**Band gaps for a set of crystals of space group Cm**

Here are calculated values for 9 crystals of space group Cm, covering band gaps, obtained with r2SCAN using VASP. Before these calculations, all structures had been relaxed with PBEsol. The mean atomic mass given in the table is derived from the formula alone.

| crystal | band gap (eV) | mean atomic mass (u) |
|---|---|---|
| NbVO5 | 1.928 | 32.0 |
| ScAlGa3InN6 | 2.099 | 40.0 |
| Zr2N2O | 2.010 | 45.3 |
| TaNb5N10 | 1.125 | 49.1 |
| CoCu5Pt | 0.000 | 81.7 |
| GaIn5As5N | 0.000 | 86.0 |
| TaWCN | 0.000 | 97.7 |
| MgZnCd2Te4 | 1.630 | 103.1 |
| In4NiAg6Au | 0.000 | 113.5 |

There is a general tendency for the band gap to be smaller where the mean atomic mass is higher, with some exceptions. This does not hold for MgZnCd2Te4 and CoCu5Pt: the mean atomic mass of MgZnCd2Te4 is higher (103.1 u compared with 81.7 u), but its band gap is larger, 1.630 eV against 0.000 eV. Calculations like these do not tell us whether all of these crystals can actually be made, and some of them exist only on paper.